Below you will find 18 films with (110) faces. Their band gap and surface energy were computed with PBEsol in ABINIT.

```
crystal       crystal structure    film  band gap (eV)  surface energy (J/m²)
RbBr(110)             rock salt  19.4 Å            3.8                    0.2
RbH(110)              rock salt   8.4 Å            2.3                    0.3
CaCl2(110)             fluorite   9.4 Å            4.6                    0.3
NaBr(110)             rock salt  10.5 Å            3.6                    0.3
ZnTe(110)           zinc blende  10.7 Å            1.7                    0.3
LiVF4(110)               I4_1/a   6.9 Å            0.7                    0.4
Li(110)                     bcc   4.9 Å            0.0                    0.5
GaP(110)            zinc blende   3.8 Å            1.8                    0.7
LuVO4(110)             I4_1/amd   4.9 Å            3.0                    0.8
Al(110)                  I4/mmm  10.0 Å            0.0                    1.1
LaP(110)              rock salt  12.7 Å            0.0                    1.3
CdO(110)              rock salt   8.3 Å            0.0                    1.4
ScAuSn(110)        half-Heusler   6.8 Å            0.0                    1.5
TiAg(110)                P4/nmm   6.1 Å            0.0                    1.8
ZnNi(110)                P4/mmm   7.5 Å            0.0                    2.0
WSiGe(110)                 I4mm  11.5 Å            0.0                    2.2
Ti2AlMo(110)            Heusler   6.7 Å            0.0                    2.3
Ta(110)                     bcc   7.0 Å            0.0                    2.6
```

Among these crystals, Ta(110) has the highest surface energy (2.6 J/m²) and RbBr(110) the lowest (0.2 J/m²). If you compare pairs of crystals, the one with the larger band gap mostly has the lower surface energy. Not every pair follows this. For LuVO4(110) the band gap is 3.0 eV and the surface energy is 0.8 J/m². For ZnTe(110) they are 1.7 eV and 0.3 J/m². So the larger band gap here comes with the higher surface energy. A further counterexample: GaP(110) has a larger band gap than LiVF4(110) (1.8 eV and 0.7 eV), yet the surface energy of GaP(110) is higher, at 0.7 J/m² against 0.4 J/m² for LiVF4(110).